## Elastic constant C11, Fermi velocity and elastic constant C12 in crystals that contain germanium, calculated values

Each row gives one of 9 crystals that contain germanium, with the elastic constant C11, Fermi velocity and elastic constant C12 calculated with r2SCAN in GPAW.

| crystal | C11 (GPa) | mean Fermi velocity (×10⁵ m/s) | C12 (GPa) |
|---|---|---|---|
| LiNi2Ge (Heusler) | 163 | 4.8 | 145.4 |
| TaGe (rock salt) | 390 | 6.2 | 50.0 |
| GeC (rock salt) | 312 | 7.2 | 125.3 |
| InGe (zinc blende) | 45 | 7.2 | 48.7 |
| GaGe (zinc blende) | 57 | 7.9 | 60.4 |
| AlAgGe (half-Heusler) | 87 | 8.0 | 71.2 |
| Li2CdGe (Heusler) | 48 | 8.6 | 40.6 |
| GeSn (P3m1) | 93 | 10.2 | 34.8 |
| SiGe (rock salt) | 188 | 14.2 | 43.3 |

In most cases, a crystal with a higher Fermi velocity has a lower elastic constant C12. AlAgGe has a higher Fermi velocity than InGe (8.0 ×10⁵ m/s against 7.2 ×10⁵ m/s). Its elastic constant C12, at 71.2 GPa, is nevertheless higher than the 48.7 GPa of InGe. The elastic constant C12 ranges from 34.8 GPa for GeSn to 145.4 GPa for LiNi2Ge.